**Table: minimum direct gap, surface energy and mean nearest-neighbour distance for films that contain gallium**

For 8 films that contain gallium I calculated the minimum direct gap, surface energy and mean nearest-neighbour distance with PBEsol, using Quantum ESPRESSO, and the following table sets out the results.

| crystal | crystal structure | film | minimum direct gap (eV) | surface energy (J/m²) | mean nearest-neighbour distance (Å) |
|---|---|---|---|---|---|
| GaAlN2(100) | P-4m2 | 4.7 Å | 1.6 | 2.3 | 1.849 |
| GaIn2N3(11-20) | P3m1 | 3.4 Å | 1.5 | 1.2 | 1.937 |
| GaInP2(11-20) | P3m1 | 6.0 Å | 1.4 | 0.7 | 2.380 |
| Ga2InAs3(110) | Cmc2_1 | 12.0 Å | 0.9 | 0.5 | 2.460 |
| GaSb(10-10) | wurtzite | 14.9 Å | 0.6 | 0.5 | 2.622 |
| GaTlAsP(11-20) | P3m1 | 6.1 Å | 0.9 | 0.4 | 2.444 |
| GaAgTe2(110) | I-42d | 11.1 Å | 1.2 | 0.3 | 2.628 |
| AlGaAsN(11-20) | R3m | 3.5 Å | 2.2 | 0.3 | 1.968 |

At one end of the range in minimum direct gap stands AlGaAsN(11-20) with 2.2 eV, at the other GaSb(10-10) with 0.6 eV. On the whole, crystals with a larger mean nearest-neighbour distance have a smaller minimum direct gap, though the rule is not strict. Compare GaAgTe2(110) and Ga2InAs3(110). The mean nearest-neighbour distance is 2.628 Å for GaAgTe2(110) and 2.460 Å for Ga2InAs3(110), the minimum direct gap 1.2 eV and 0.9 eV. Here the crystal with the larger mean nearest-neighbour distance has the larger minimum direct gap, contrary to the trend. For GaIn2N3(11-20) and AlGaAsN(11-20) the mean nearest-neighbour distance is nearly the same, 1.937 Å and 1.968 Å, whereas the minimum direct gap is clearly different, 1.5 eV and 2.2 eV. Splitting the table into the 3 crystals that contain nitrogen and the rest, I find mean values of minimum direct gap of 1.8 eV and 1.0 eV.